In VASP, with r2SCAN, the distance to the site's neighbours and change in volume per atom were calculated for 12 point defects in crystals that contain gallium, and the table reports the results.

```
crystal      crystal structure                      defect  mean distance to neighbours (Å)  change in volume (%)
K2NaGaAs2                 C2/c  Pb-doped, cell of 24 atoms                           2.8265                   4.0
TaNbGa6                 P4/mmm  Zn-doped, cell of 32 atoms                           2.7986                  −0.2
GaInSb2                  P-4m2                    12.5% Ge                           2.7064                   0.0
Ga4B2Sb3As3               P3m1                    8.33% Sn                           2.6919                   2.1
GaCuSe2                  I-42d                      25% Tl                           2.6645                   4.3
AlGa3P2N2                 P3m1                       25% S                           2.3722                   7.9
GaIn2N3                   P3m1                      25% Pb                           2.2803                   3.8
Ga3AlN4                   Cmmm                       25% C                           2.1193                   3.2
GaAlN2                    P3m1  Sn-doped, cell of 36 atoms                           2.1152                   2.7
Al3Ga2In3N8                 Pm                     6.25% C                           2.0349                   1.1
Al2Ga3N5                 I-4m2                      25% Zn                           2.0186                   1.5
GaAgO2                    R-3m   N-doped, cell of 28 atoms                           1.9821                   0.0
```

At 2.8265 Å, the distance to the site's neighbours of Pb-doped K2NaGaAs2 is the largest in the set. That of N-doped GaAgO2, 1.9821 Å, is the smallest. No clear link between the distance to the site's neighbours and the change in volume per atom appears among these crystals. Consider Pb-doped K2NaGaAs2 and Zn-doped TaNbGa6: the distances to the site's neighbours are nearly equal, 2.8265 Å and 2.7986 Å, but the changes in volume per atom are 4.0 % and −0.2 %. Averaged over the 6 crystals that contain nitrogen, the distance to the site's neighbours comes to 2.1568 Å. For the others the mean is 2.6117 Å.